### Defect formation energy and maximum shift of a host atom of point defects in crystals that contain zinc

This table gives defect formation energy and maximum shift of a host atom for 11 point defects in crystals that contain zinc. The values are not measured. They were calculated with SevenNet-0+D3(BJ), using SevenNet 0.13.0.

| crystal | crystal structure | defect | defect formation energy (eV) | max. shift of a host atom (Å) |
|---|---|---|---|---|
| MgZn4CdO6 | P3m1 | Zn vacancy (site 1 of 4), cell of 35 atoms | 5.470 | 0.388 |
| MgZnO2 | P3m1 | O vacancy (next to 3 Mg and 1 Zn), cell of 35 atoms | 6.256 | 0.372 |
| Mg3ZnO4 | Pm-3m | O vacancy (next to 4 Mg and 2 Zn), cell of 31 atoms | 6.292 | 0.363 |
| ZnIn2S4 | spinel | In vacancy, cell of 27 atoms | 3.781 | 0.308 |
| ZnSiO3 | Imm2 | Zn-on-Si antisite (site 2 of 2), cell of 30 atoms | 7.421 | 0.281 |
| Mg3Zn4O7 | R3m | O vacancy (site 4 of 7), cell of 41 atoms | 6.103 | 0.271 |
| Mg3ZnF8 | Pmmm | F vacancy (site 2 of 4), cell of 35 atoms | 4.518 | 0.182 |
| Mg2Zn5O7 | R3m | Li interstitial, cell of 43 atoms | -0.550 | 0.177 |
| Zn5Te3Se2 | R3m | Te-on-Se antisite (site 1 of 2), cell of 30 atoms | 0.523 | 0.129 |
| MgZn4SeS4 | R3m | Se-on-S antisite (site 3 of 4), cell of 30 atoms | 0.389 | 0.086 |
| ZnSe | zinc blende | Zn-on-Se antisite, cell of 32 atoms | 1.877 | 0.032 |

- The Zn-on-Si antisite in ZnSiO3 has the highest defect formation energy, 7.421 eV. The Li interstitial in Mg2Zn5O7 has the lowest, -0.550 eV.
- The table shows a tendency for the defect formation energy to increase with the maximum shift of a host atom. Some crystals do not fit this tendency.
- The Zn vacancy in MgZn4CdO6 and the Zn-on-Si antisite in ZnSiO3 do not follow this tendency. The Zn vacancy in MgZn4CdO6 has the larger maximum shift of a host atom (0.388 Å against 0.281 Å), but its defect formation energy is lower (5.470 eV against 7.421 eV).
- Split the table in two groups. The 3 crystals that contain selenium have a mean defect formation energy of 0.930 eV, and all others have a mean of 4.911 eV.

Defect energies in this section are for neutral defects, with atoms exchanged with the pure elements.